The table below lists the maximum zone-centre phonon frequency without LO shift and density of states near the Fermi level of 7 crystals that contain nitrogen. All values were calculated with PBE+D3(BJ) in VASP 6.6.1.

```
crystal  structure  max. phonon at Γ, no LO shift (cm⁻¹)  DOS within 0.2 eV of the Fermi level (states/eV per atom)
InN      rock salt                                276.54                                                       0.01
Zn2N          R-3m                                330.72                                                       0.28
Ca2N          R-3m                                408.38                                                       0.32
InBPN         P3m1                                788.41                                                       0.23
AlPN2        P-6m2                                842.83                                                       0.38
AlB3PN3       P3m1                               1090.31                                                       0.09
AlB3PN3       Pmm2                               1266.92                                                       0.22
```

The density of states near the Fermi level ranges from 0.01 states/eV per atom for InN to 0.38 states/eV per atom for AlPN2. There is no clear connection here between the maximum zone-centre phonon frequency without LO shift and the density of states near the Fermi level.